# Mean nearest-neighbour distance and density for a set of crystals of space group Cmmm that contain oxygen

For 8 crystals of space group Cmmm that contain oxygen, the mean nearest-neighbour distance and density were calculated with PBEsol, using the unnamed code, and are given in the following table. No calculation enters the mean atomic mass, which is given by the formula of each crystal.

| crystal | mean nearest-neighbour distance (Å) | density (g/cm³) | mean atomic mass (u) |
|---|---|---|---|
| Sr2Ca4GeSnO2 | 2.5997 | 4.1 | 55.89 |
| ZnSn3O4 | 2.2911 | 7.2 | 60.69 |
| BaZn3O4 | 2.0824 | 5.4 | 49.68 |
| HfNb3O8 | 2.0351 | 6.8 | 48.77 |
| ZnCdO2 | 2.0141 | 6.0 | 52.45 |
| HfVO4 | 1.9506 | 7.3 | 48.90 |
| TaV3O8 | 1.9328 | 6.3 | 38.48 |
| SiGe2SnO8 | 1.8597 | 6.0 | 35.00 |

Crystals with a higher mean atomic mass tend to have a larger mean nearest-neighbour distance as well. An exception is ZnSn3O4 compared with Sr2Ca4GeSnO2. Although ZnSn3O4 has the higher mean atomic mass, 60.69 u against 55.89 u, its mean nearest-neighbour distance of 2.2911 Å is smaller than the 2.5997 Å of Sr2Ca4GeSnO2. The largest mean nearest-neighbour distance in the table belongs to Sr2Ca4GeSnO2, with 2.5997 Å, and the smallest to SiGe2SnO8, with 1.8597 Å.